## Mean nearest-neighbour distance, effective electron mass and band gap of crystals that contain lead

The table gives calculated mean nearest-neighbour distance, effective electron mass and band gap for 11 crystals that contain lead. The calculations were done in VASP at the rev-vdW-DF2 level.

| crystal | mean nearest-neighbour distance (Å) | electron mass (mₑ) | band gap (eV) |
|---|---|---|---|
| PbHClO (Pnma) | 1.7533 | 0.857 | 3.3 |
| Pb3P2O8 (R-3m) | 1.7624 | 0.566 | 3.3 |
| GePbO2 (P4mm) | 2.1503 | 0.292 | 1.1 |
| Pb3O4 (P2_1/c) | 2.2052 | 1.194 | 2.0 |
| CdPb3O4 (P4mm) | 2.3071 | 0.500 | 1.3 |
| BePbS2 (P-6m2) | 2.3607 | 0.774 | 0.8 |
| ZnPbSe2 (P3m1) | 2.5893 | 0.351 | 0.5 |
| MgPbSeS (P6_3mc) | 2.6078 | 0.380 | 1.3 |
| PbBi2Se4 (R-3m) | 2.9595 | 0.126 | 0.3 |
| PbS (rock salt) | 2.9819 | 0.146 | 0.4 |
| PbBr2 (R-3m) | 3.0578 | 0.433 | 2.5 |

Most of the time, the crystals whose effective electron mass is larger are also the ones whose band gap is larger. BePbS2 and PbBr2 depart from this pattern. The effective electron mass is larger for BePbS2 (0.774 mₑ) than for PbBr2 (0.433 mₑ), yet the band gap of BePbS2, at 0.8 eV, is smaller than the 2.5 eV found for PbBr2.